### Calculated values: elastic constant C11 and elastic constant C44 of crystals that contain phosphorus

Listed below are the elastic constant C11 and elastic constant C44 of 17 crystals that contain phosphorus. All values were calculated with MACE-MPA-0 in MACE 0.3.16.

| crystal | structure | C11 (GPa) | C44 (GPa) |
|---|---|---|---|
| Ga2AsP | R-3m | 139.7 | 52 |
| In5AsP4 | R3m | 107.9 | 23 |
| La2PO2 | I4/mmm | 177.2 | 4 |
| SrCd2SbP | P3m1 | 73.4 | 21 |
| TaV2MoP4 | P-6m2 | 339.6 | 167 |
| Ge3Sn3P2N6 | P-6 | 54.8 | 23 |
| MnSnPN | P3m1 | 72.1 | 15 |
| AlB3P2N2 | R3m | 277.8 | 83 |
| InB3P4 | P-43m | 150.6 | 56 |
| Al2In3Sb4P | R3m | 79.7 | 18 |
| NiSn3P4 | I-42m | 86.0 | 19 |
| B3SbAsP | P3m1 | 230.3 | 56 |
| Fe4P | Pm-3m | 358.3 | 27 |
| Ti2Ru2AsP | P-6 | 334.2 | 74 |
| Al2B2AsPN2 | P3m1 | 232.3 | 60 |
| SrCd2P2 | P-3m1 | 104.8 | 27 |
| MnCuP | P-62m | 114.7 | 43 |

The elastic constant C44 ranges from 4 GPa for La2PO2 to 167 GPa for TaV2MoP4. In general, the elastic constant C11 is higher for crystals whose elastic constant C44 is higher. One exception is Ge3Sn3P2N6, whose elastic constant C44 (23 GPa) is higher than that of La2PO2 (4 GPa) while its elastic constant C11 (54.8 GPa) is lower than that of La2PO2 (177.2 GPa).